## Results for crystals that contain sulfur: minimum direct gaps

The table lists the minimum direct gaps of 10 crystals that contain sulfur, which I calculated with LDA (VWN) in FLEUR. The geometries used here had been relaxed with PBEsol in advance. I list the mean atomic mass for reference. It comes from the formula, not from the calculations.

```
crystal        structure  minimum direct gap (eV)  mean atomic mass (u)
Mg3HgSe2S2          Cmm2                    1.373                 61.95
Cd2SeS             P-4m2                    0.555                 83.96
CdS2                Pa-3                    1.274                 58.84
Cd3HgSeS3           P3m1                    0.219                 89.12
Mg3CdSe2S2          Cmm2                    1.987                 50.92
La2SO2             P-3m1                    3.057                 68.38
CdS          zinc blende                    0.873                 72.23
Na2S        antifluorite                    2.320                 26.01
ZnCd3Se2S2          Cmm2                    0.680                 78.08
ZnCd2HgS4           P3m1                    0.456                 77.38
```

In general, where the minimum direct gap is larger, the mean atomic mass tends to be lower. One exception is La2SO2: its minimum direct gap is larger than that of CdS2 (3.057 eV against 1.274 eV), yet its mean atomic mass is higher (68.38 u against 58.84 u).